Calculated volume per atom and density of crystals of space group Pmmm

The table below lists the volume per atom and density of 11 crystals of space group Pmmm, all calculated with PET-OMat-S in UPET.

```
crystal	volume per atom (Å³)	density (g/cm³)
MnFeCo3Pt3	12.72	14.2
MnCoPdPt	13.84	12.5
Al4NiIr2Ru	13.25	10.2
Fe7Co	10.63	8.8
YHfC4	10.47	8.3
Ba2YCu3O7	13.69	6.2
TiNbAl2	16.55	4.9
Cs2Pb2I3Br3	47.92	4.5
CsGeI2Br	40.77	4.4
Al3In	19.50	4.2
Rb3NaH4	24.34	2.4
```

Of the crystals in the table, Cs2Pb2I3Br3 has the largest volume per atom (47.92 Å³) and YHfC4 has the smallest volume per atom (10.47 Å³). In most cases a higher density goes with a smaller volume per atom. MnCoPdPt goes against this. Its density is higher than that of YHfC4 (12.5 g/cm³ against 8.3 g/cm³), yet its volume per atom is larger (13.84 Å³ against 10.47 Å³). Although MnCoPdPt has the larger volume per atom, it is the denser of the two because its atoms are heavier on average, at 103.8 u compared with 52.6 u for YHfC4. Density is the mean atomic mass divided by the volume per atom, so this fully accounts for the difference. For the 3 crystals that contain cobalt, the average volume per atom comes to 12.40 Å³, against 23.31 Å³ for the remaining crystals. The calculations say nothing about whether all these crystals can be made, and a number of them exist only on paper.